**The change in volume per atom and distance to the site's neighbours of mercury-doped crystals**

Using VASP, the change in volume per atom and distance to the site's neighbours of 15 mercury-doped crystals were calculated with PBEsol. The results are set out in the table below.

\begin{tabular}{lrrrr}
\hline
crystal & crystal structure & defect & change in volume (\%) & mean distance to neighbours (Å) \\
\hline
Tl2SiF6 & Fm-3m & Hg-doped, cell of 36 atoms & -1.4 & 2.95 \\
GaInSbP & P3m1 & Hg-doped, cell of 36 atoms & -1.0 & 2.66 \\
Al3InSb3As & R3m & Hg-doped, cell of 32 atoms & -0.6 & 2.74 \\
AlGa2In2As5 & R3m & Hg-doped, cell of 30 atoms & -0.5 & 2.57 \\
InBi & zinc blende & Hg-doped, cell of 32 atoms & -0.4 & 2.87 \\
MgZnCd4S6 & P3m1 & Hg-doped, cell of 48 atoms & 0.1 & 2.53 \\
Al6GaSbP6 & R3m & Hg-doped, cell of 42 atoms & 0.4 & 2.63 \\
Al2In3Sb3As2 & R3m & Hg-doped, cell of 30 atoms & 0.4 & 2.74 \\
GaInSb2 & P3m1 & Hg-doped, cell of 36 atoms & 0.6 & 2.78 \\
GaAlAs2 & P3m1 & Hg-doped, cell of 36 atoms & 1.0 & 2.60 \\
GaInCu2Se4 & I-4 & Hg-doped, cell of 32 atoms & 1.2 & 2.63 \\
InCuO2 & R-3m & Hg-doped, cell of 28 atoms & 1.6 & 2.37 \\
InAgS2 & I-42d & Hg-doped, cell of 32 atoms & 1.7 & 2.59 \\
Al2AsPO8 & I-4 & Hg-doped, cell of 24 atoms & 1.7 & 2.14 \\
AlGaIn2N4 & I-4 & Hg-doped, cell of 32 atoms & 2.6 & 2.23 \\
\hline
\end{tabular}

- Crystals with a larger distance to the site's neighbours mostly have a smaller change in volume per atom.
- An exception is Hg-doped GaInSb2: its distance to the site's neighbours is larger than that of Hg-doped AlGa2In2As5 (2.78 Å against 2.57 Å), yet its change in volume per atom is larger (0.6 % against -0.5 %).
- The distance to the site's neighbours of Hg-doped AlGa2In2As5 (2.57 Å) is close to that of Hg-doped InAgS2 (2.59 Å). Their change in volume per atom, however, differs clearly: -0.5 % against 1.7 %.
- Of all the crystals listed, Hg-doped Tl2SiF6 has the largest distance to the site's neighbours (2.95 Å) and Hg-doped Al2AsPO8 the smallest (2.14 Å).